# Substitution energy, change in volume per atom and distance to the site's neighbours for a set of lead-doped crystals

This table contains 9 lead-doped crystals and their substitution energy, change in volume per atom and distance to the site's neighbours, each calculated with PBE+D3(BJ) in GPAW.

```json
[
  {"crystal": "GaS", "crystal structure": "P6_3/mmc", "defect": "Pb-doped, +1% biaxial strain in the (0001) plane, cell of 32 atoms", "substitution energy (eV)": 2.1, "change in volume (%)": 0.903, "mean distance to neighbours (Å)": 2.668},
  {"crystal": "Ga4Se3S", "crystal structure": "P3m1", "defect": "Pb-doped, cell of 32 atoms", "substitution energy (eV)": 1.9, "change in volume (%)": 2.309, "mean distance to neighbours (Å)": 2.753},
  {"crystal": "BiTe", "crystal structure": "P-3m1", "defect": "Pb-doped, cell of 36 atoms", "substitution energy (eV)": -0.1, "change in volume (%)": 0.226, "mean distance to neighbours (Å)": 3.200},
  {"crystal": "GaTe", "crystal structure": "P-6m2", "defect": "Pb-doped, cell of 32 atoms", "substitution energy (eV)": 1.3, "change in volume (%)": 2.008, "mean distance to neighbours (Å)": 2.900},
  {"crystal": "GaIn3Te2Se2", "crystal structure": "P3m1", "defect": "Pb-doped, cell of 32 atoms", "substitution energy (eV)": 1.1, "change in volume (%)": 1.234, "mean distance to neighbours (Å)": 2.863},
  {"crystal": "VSbS4", "crystal structure": "P-6m2", "defect": "Pb-doped, cell of 24 atoms", "substitution energy (eV)": 0.6, "change in volume (%)": -2.047, "mean distance to neighbours (Å)": 2.673},
  {"crystal": "BiSe", "crystal structure": "P-3m1", "defect": "Pb-doped, cell of 36 atoms", "substitution energy (eV)": -0.3, "change in volume (%)": -0.266, "mean distance to neighbours (Å)": 3.041},
  {"crystal": "BiSBr", "crystal structure": "Pnma", "defect": "Pb-doped, cell of 24 atoms", "substitution energy (eV)": 0.9, "change in volume (%)": -0.382, "mean distance to neighbours (Å)": 2.900},
  {"crystal": "AlGa5As6", "crystal structure": "P3m1", "defect": "Pb-doped, cell of 36 atoms", "substitution energy (eV)": 1.6, "change in volume (%)": 2.575, "mean distance to neighbours (Å)": 2.732}
]
```

At 3.200 Å, the distance to the site's neighbours of Pb-doped BiTe is the largest in the set. That of Pb-doped GaS, 2.668 Å, is the smallest. Crystals with a larger distance to the site's neighbours tend to have a lower substitution energy. The tendency does not hold for Pb-doped GaTe and Pb-doped VSbS4. The distance to the site's neighbours of Pb-doped GaTe is larger, 2.900 Å against 2.673 Å, but its substitution energy, 1.3 eV, is higher than that of Pb-doped VSbS4, 0.6 eV. Averaged over the 3 crystals that contain bismuth, the distance to the site's neighbours is 3.047 Å, against 2.765 Å for the rest. The distance to the site's neighbours of Pb-doped GaS (2.668 Å) is close to that of Pb-doped VSbS4 (2.673 Å), whereas the substitution energy differs markedly, at 2.1 eV and 0.6 eV.